Volume per atom and density of states near the Fermi level of crystals of space group P-6m2: calculated values

I ran PBEsol calculations in Quantum ESPRESSO for 6 crystals of space group P-6m2, and the table gives their volume per atom and density of states near the Fermi level. The mean atomic mass is fixed by the formula of each crystal, so it is not an output of the calculations.

| crystal | mean atomic mass (u) | volume per atom (Å³) | DOS within 0.2 eV of the Fermi level (states/eV per atom) |
|---|---|---|---|
| Li6CS | 10.7 | 11.9 | 0.109 |
| MgIn2SnO6 | 46.9 | 12.6 | 0.265 |
| ZrHf2NbN4 | 74.6 | 11.2 | 0.382 |
| VW2N3 | 76.8 | 9.5 | 0.469 |
| TiCrN2 | 32.0 | 10.0 | 0.498 |
| Cd3N | 87.8 | 17.4 | 0.542 |

The mean atomic mass does not follow the volume per atom in any clear way here. In this set, Cd3N has the largest volume per atom and VW2N3 the smallest volume per atom, with values of 17.4 Å³ and 9.5 Å³.